Calculated bulk modulus and mean nearest-neighbour distance of crystals that contain arsenic

Using UPET, PET-OMat-S calculations were carried out for 10 crystals that contain arsenic. The table holds their calculated bulk modulus and mean nearest-neighbour distance.

| crystal | bulk modulus (GPa) | mean nearest-neighbour distance (Å) |
|---|---|---|
| Al4As3N (Pmm2) | 79 | 2.203 |
| Al5GaAs3P3 (P3m1) | 72 | 2.414 |
| AlIn2As2P5 (R3m) | 55 | 2.439 |
| Ga6Sb2AsP3 (P1) | 59 | 2.442 |
| AlGa5As5P (Pm) | 64 | 2.455 |
| Al2In2SbAsP2 (Pmm2) | 57 | 2.511 |
| Ag3AsSe4 (I-42m) | 44 | 2.513 |
| MgSiSbAs (I2_12_12_1) | 49 | 2.522 |
| Mn4Sb3As (P-6m2) | 59 | 2.658 |
| GaInBiAs (Pmm2) | 40 | 2.659 |

The largest mean nearest-neighbour distance in the table belonged to GaInBiAs (2.659 Å), the smallest to Al4As3N (2.203 Å). Where the bulk modulus was higher, the mean nearest-neighbour distance was usually smaller. Mn4Sb3As and AlIn2As2P5 went against this tendency. Mn4Sb3As had the higher bulk modulus (59 GPa against 55 GPa), yet its mean nearest-neighbour distance (2.658 Å) was larger than that of AlIn2As2P5 (2.439 Å).